The densities of states near the Fermi level of 15 crystals that contain boron were obtained from r2SCAN calculations performed with VASP and are collected in the table. All structures had been relaxed previously, using PBEsol. The column for the mean atomic mass is given by the formula and does not depend on the calculations.

| crystal | structure | mean atomic mass (u) | DOS within 0.2 eV of the Fermi level (states/eV per atom) |
|---|---|---|---|
| B4SbN3 | Pmm2 | 25.9 | 0.12 |
| YNbB4 | Pmmm | 37.5 | 0.13 |
| Al2B2SbN3 | Amm2 | 29.9 | 0.16 |
| YB2C2 | P4/mbm | 26.9 | 0.17 |
| Mg2WB6 | P6/mmm | 33.0 | 0.23 |
| B3Sb2N5 | R3m | 34.6 | 0.27 |
| AlGaB2Sb4 | Pmm2 | 75.7 | 0.27 |
| AlRe2B2 | Cmmm | 84.2 | 0.28 |
| MoB2 | R-3m | 39.2 | 0.29 |
| LaRh2B2C | I4/mmm | 63.1 | 0.33 |
| FeNiW4B4 | C2/m | 89.3 | 0.37 |
| MnFeMo4B4 | P4/m | 53.8 | 0.38 |
| GdCo3B2 | P6/mmm | 59.3 | 0.40 |
| ZrHfB2 | P4/mmm | 72.8 | 0.53 |
| Ti3Ga2Cu3B | Amm2 | 53.8 | 0.65 |

Crystals with a higher mean atomic mass tend to have a higher density of states near the Fermi level as well. Not every pair fits. For AlRe2B2 the mean atomic mass is 84.2 u and the density of states near the Fermi level is 0.28 states/eV per atom. For Ti3Ga2Cu3B they are 53.8 u and 0.65 states/eV per atom. The density of states near the Fermi level of AlRe2B2 is lower, although its mean atomic mass is higher.